Calculations with WC in ABINIT supplied the volume per atom and band gap of the 11 crystals that contain arsenic shown in the table.

\begin{tabular}{lrrr}
\hline
crystal & structure & volume per atom (Å³) & band gap (eV) \\
\hline
B6As & R-3m & 9.166 & 2.631 \\
Li6SbAs & P4/mmm & 15.758 & 0.821 \\
TiIrAs & half-Heusler & 17.002 & 0.773 \\
MgBe2As2 & P-3m1 & 15.743 & 0.394 \\
ZrIrAs & half-Heusler & 18.919 & 0.363 \\
Al2SbAs & P3m1 & 25.924 & 0.283 \\
AlGa2SbAs2 & P3m1 & 24.831 & 0.000 \\
AlAs & NiAs type & 18.108 & 0.000 \\
Ca3BiAs & Pm-3m & 32.437 & 0.000 \\
TaAs & I4\_1md & 17.139 & 0.000 \\
YAs & rock salt & 23.814 & 0.000 \\
\hline
\end{tabular}

As the volume per atom increases, the band gap tends to decrease. Take Al2SbAs and AlAs. The volume per atom of Al2SbAs is larger, 25.924 Å³ against 18.108 Å³, but its band gap, 0.283 eV, is larger than that of AlAs, 0.000 eV.